This table gives the band gaps of 8 crystals that contain calcium. The values come from PBE calculations run in CP2K. The crystal structures had been relaxed with PBEsol before these calculations. Unlike the other columns, the mean atomic mass is fixed by the formula.

```
crystal	band gap (eV)	mean atomic mass (u)
CaH2 (rutile)	2.81	14
Ca2ScVO6 (I4/m)	1.63	27
Ca2TiGeO6 (P4/mmm)	1.92	30
BaCaMo2O8 (I-4)	3.68	41
BaCaRu2O6 (Pm)	0.00	48
Ba2Ca2ZnPd3O8 (P4/mmm)	0.00	54
Ba2Ca2CdPd3O8 (P4/mmm)	0.00	57
Ba2Ca2HgPd3O8 (P4/mmm)	0.00	63
```

The 3 crystals that contain palladium have a mean band gap of 0.00 eV. The other crystals have a mean of 2.01 eV. A larger band gap tends to go with a lower mean atomic mass. The rule does not hold for every pair. Against the trend, the mean atomic mass of BaCaMo2O8 is higher than that of Ca2ScVO6, at 41 u against 27 u. This holds although the band gap of BaCaMo2O8 is larger, at 3.68 eV against 1.63 eV.